For this entry we calculated the outward shift of the neighbours and density of states near the Fermi level of 11 point defects in crystals that contain cobalt, using r2SCAN as implemented in VASP.

<table>
<tr><th>crystal</th><th>crystal structure</th><th>defect</th><th>mean outward shift of neighbours (Å)</th><th>DOS within 0.4 eV of the Fermi level (states/eV per atom)</th></tr>
<tr><td>Al2CoRu</td><td>P4/mmm</td><td>Al-on-Co antisite, cell of 32 atoms</td><td>0.102</td><td>0.462</td></tr>
<tr><td>CoNiSi4</td><td>R-3m</td><td>Si-on-Ni antisite, cell of 24 atoms</td><td>0.093</td><td>0.237</td></tr>
<tr><td>Zr4Co7Si6</td><td>Im-3m</td><td>Si-on-Co antisite (6-fold site), cell of 34 atoms</td><td>0.081</td><td>0.627</td></tr>
<tr><td>Ti3Co3Si2Ge</td><td>P-62m</td><td>Ge-on-Si antisite, cell of 27 atoms</td><td>0.036</td><td>0.654</td></tr>
<tr><td>TaCoW2</td><td>F-43m</td><td>W vacancy (next to 4 Co and 4 W), cell of 31 atoms</td><td>0.030</td><td>0.549</td></tr>
<tr><td>Co4SiGe</td><td>Pmc2_1</td><td>Co-on-Si antisite, cell of 24 atoms</td><td>0.012</td><td>0.719</td></tr>
<tr><td>CoBi</td><td>NiAs type</td><td>Co vacancy, cell of 31 atoms</td><td>-0.001</td><td>0.847</td></tr>
<tr><td>CoIrSi4</td><td>P4/mmm</td><td>Ir vacancy, cell of 23 atoms</td><td>-0.050</td><td>0.302</td></tr>
<tr><td>HfCo2</td><td>cubic Laves</td><td>Co-on-Hf antisite, cell of 24 atoms</td><td>-0.054</td><td>0.856</td></tr>
<tr><td>Al5Co2</td><td>P6_3/mmc</td><td>Co vacancy (6-fold site), cell of 27 atoms</td><td>-0.080</td><td>0.260</td></tr>
<tr><td>CoNiPtSi6</td><td>P3m1</td><td>Pt vacancy, cell of 35 atoms</td><td>-0.217</td><td>0.219</td></tr>
</table>

The outward shift of the neighbours ranges from -0.217 Å for the Pt vacancy in CoNiPtSi6 up to 0.102 Å for the Al-on-Co antisite in Al2CoRu. Do not look for a trend between the outward shift of the neighbours and the density of states near the Fermi level here, because the table does not show one.